The table lists the density and maximum zone-centre phonon frequency without LO shift of 11 crystals that contain arsenic, calculated with optB88-vdW in VASP.

| crystal | density (g/cm³) | max. phonon at Γ, no LO shift (cm⁻¹) |
|---|---|---|
| Sr2AuAs (Heusler) | 6.7 | 125.7 |
| Mg2AuAs (Heusler) | 7.0 | 211.4 |
| K3As (Fm-3m) | 2.5 | 127.3 |
| Ca2AuAs (Heusler) | 6.2 | 189.9 |
| Ga2InSbAs2 (P3m1) | 5.3 | 239.5 |
| In2AsP (P-4m2) | 5.0 | 279.3 |
| Li3As (Fm-3m) | 2.8 | 371.1 |
| Ba2AuAs (Heusler) | 7.2 | 105.3 |
| GaAs (zinc blende) | 5.1 | 252.3 |
| Al2SbAs (P3m1) | 3.9 | 346.6 |
| LiRh2As (Heusler) | 9.1 | 415.3 |

LiRh2As has the highest density in the table (9.1 g/cm³), and K3As has the lowest density (2.5 g/cm³). The maximum zone-centre phonon frequency without LO shift and the density show no consistent connection here. Averaged over the 4 crystals that contain gold, the density is 6.8 g/cm³. Averaged over the others, it is 4.8 g/cm³.